We calculated the minimum direct gaps of 12 crystals of three elements with revPBE+D3(BJ) in VASP. The table gives the values. All structures used here had first been relaxed with PBE+D3(BJ). No calculation was needed for the mean atomic mass, which followed from the formula.

```
crystal   structure  minimum direct gap (eV)  mean atomic mass (u)
BaSnF4       P4/nmm                     3.65                 55.34
SiGeN2         P3m1                     1.46                 32.18
ZnGa2S4        R-3m                     1.26                 47.58
Ga2SeS        P-6m2                     1.14                 62.62
ZnSnSe2         R3m                     0.73                 85.51
CdSbSe3        C2/m                     0.72                 94.22
Al4Se3S3       P2/m                     0.66                 44.10
Bi4SeS5          Pm                     0.53                107.52
GaIn3Se4       P3m1                     0.44                 91.26
Ga2TeSe         R3m                     0.34                 86.50
GaIn3Te4       P3m1                     0.26                115.57
Ga2TeSe        P3m1                     0.22                 86.50
```

The minimum direct gap ranged from 0.22 eV for Ga2TeSe (P3m1) to 3.65 eV for BaSnF4, so these two crystals had the smallest and the largest minimum direct gap in the set. On the whole, the mean atomic mass was lower where the minimum direct gap was larger, although the tendency was not strict. Bi4SeS5 did not follow this tendency. Its minimum direct gap was larger than that of Ga2TeSe (P3m1) (0.53 eV against 0.22 eV), yet its mean atomic mass was higher, at 107.52 u against 86.50 u. We compared the 8 crystals that contain selenium with the rest: their mean minimum direct gap was 0.60 eV, compared with 1.66 eV for the others.